### Calculated substitution energy and density of states near the Fermi level of point defects in crystals that contain selenium

Using the unnamed code with PBE, we computed the substitution energy and density of states near the Fermi level for a set of 10 point defects in crystals that contain selenium, listed in the table that follows.

```
crystal,crystal structure,defect,substitution energy (eV),DOS within 0.4 eV of the Fermi level (states/eV per atom)
Ta2PdSe3S3,–,"Bi-doped, sheet, cell of 27 atoms",1.39,0.220
TaSn2Se3S3,–,"Te-doped, sheet, cell of 27 atoms",0.61,0.260
NaSc2AgTe2Se2,P4/mmm,"Mg-doped, cell of 32 atoms",-1.75,0.265
TaWSe4,–,"Sb-doped, sheet, cell of 36 atoms",3.34,0.343
Cu3Se2S,Cmcm,"Cl-doped, cell of 36 atoms",0.19,0.445
Cu3SbSe4,I-42m,"I-doped, cell of 32 atoms",0.30,0.462
TaMoSe4,–,"As-doped, sheet, cell of 36 atoms",1.67,0.516
La4Se3S,Pm-3m,"N-doped, cell of 32 atoms",2.50,0.596
ScSe,I4/mmm,"Br-doped, −1.6% biaxial strain in the (001) plane, cell of 32 atoms",1.59,0.624
AgSe,zinc blende,"Li-doped, cell of 32 atoms",-1.31,0.852
```

Sorting by substitution energy leaves the density of states near the Fermi level without a clear pattern. The substitution energy spans from -1.75 eV for Mg-doped NaSc2AgTe2Se2 up to 3.34 eV for Sb-doped TaWSe4. For the 4 entries that contain tantalum, the mean substitution energy comes to 1.75 eV, while the remaining crystals average 0.25 eV. The defects are neutral, and their energies refer to atoms exchanged with the pure elements.